Distance to the site's neighbours and maximum gap near the Fermi level of gallium-doped crystals

For 13 gallium-doped crystals we calculated the distance to the site's neighbours and maximum gap near the Fermi level with PBEsol, using VASP, and the results are collected in the following table.

| crystal | crystal structure | defect | mean distance to neighbours (Å) | max. gap near the Fermi level (eV) |
|---|---|---|---|---|
| Cs2SnI6 | Fm-3m | Ga-doped, cell of 36 atoms | 2.78 | 0.4 |
| MgCdTe2 | R3m | Ga-doped, +0.75% biaxial strain in the (0001) plane, cell of 28 atoms | 2.78 | 1.0 |
| Zn2CdHgTe4 | I-4 | Ga-doped, cell of 32 atoms | 2.77 | 0.4 |
| BaSi2 | Pnma | Ga-doped, cell of 24 atoms | 2.63 | 0.4 |
| AlIn2P3 | I-4m2 | Ga-doped, cell of 30 atoms | 2.37 | 1.3 |
| ZnCdSn2O6 | R3 | Ga-doped, cell of 40 atoms | 2.03 | 1.3 |
| Ba3TiFe2O9 | P-3m1 | Ga-doped, cell of 30 atoms | 2.02 | 0.3 |
| Si5SnC6 | R3 | Ga-doped, cell of 48 atoms | 2.02 | 2.2 |
| GeSn3O8 | P2/m | Ga-doped, cell of 24 atoms | 1.99 | 1.2 |
| MgO | wurtzite | Ga-doped, cell of 36 atoms | 1.91 | 3.1 |
| Mg2GeO4 | spinel | Ga-doped, cell of 56 atoms | 1.87 | 3.2 |
| CaLi2GeSO3 | Cm | Ga-doped, cell of 32 atoms | 1.85 | 3.5 |
| Y2Si2O7 | C2/m | Ga-doped, cell of 33 atoms | 1.82 | 4.7 |

Ga-doped Y2Si2O7 has the largest maximum gap near the Fermi level here, 4.7 eV, while Ga-doped Ba3TiFe2O9 has the smallest maximum gap near the Fermi level, 0.3 eV. On the whole, the distance to the site's neighbours goes down as the maximum gap near the Fermi level goes up: where the maximum gap near the Fermi level is larger, the distance to the site's neighbours tends to be smaller. Not every pair fits. Ga-doped MgCdTe2 has a maximum gap near the Fermi level of 1.0 eV and Ga-doped Ba3TiFe2O9 one of 0.3 eV, so the maximum gap near the Fermi level of Ga-doped MgCdTe2 is larger, but the distance to the site's neighbours of Ga-doped MgCdTe2 is larger: 2.78 Å, compared with 2.02 Å for Ga-doped Ba3TiFe2O9. The mean maximum gap near the Fermi level is 2.5 eV for the 7 crystals that contain oxygen and 1.0 eV for those that do not.